# Crystals of space group R-3: volume per atom and lattice parameter c

For 9 crystals of space group R-3, volume per atom and lattice parameter c were calculated with TM using VASP and are tabulated below.

```
crystal,volume per atom (Å³),c (Å)
La2MgGeO6,11.717,13.3300
La2MgSiO6,11.017,13.1365
CaGeO3,11.740,15.1598
CaTiO3,12.236,14.9987
Ni5AuSn6,17.531,15.2282
CaPbO3,14.616,15.3332
La2MgTiO6,12.125,13.4472
CaSnO3,13.528,15.2756
La2MgHfO6,12.943,13.7251
```

The volume per atom is largest for Ni5AuSn6 (17.531 Å³) and smallest for La2MgSiO6 (11.017 Å³). On the whole, the lattice parameter c is larger where the volume per atom is larger. Compared with CaGeO3, La2MgHfO6 has the larger volume per atom (12.943 Å³ against 11.740 Å³), yet its lattice parameter c of 13.7251 Å is smaller than the 15.1598 Å of CaGeO3.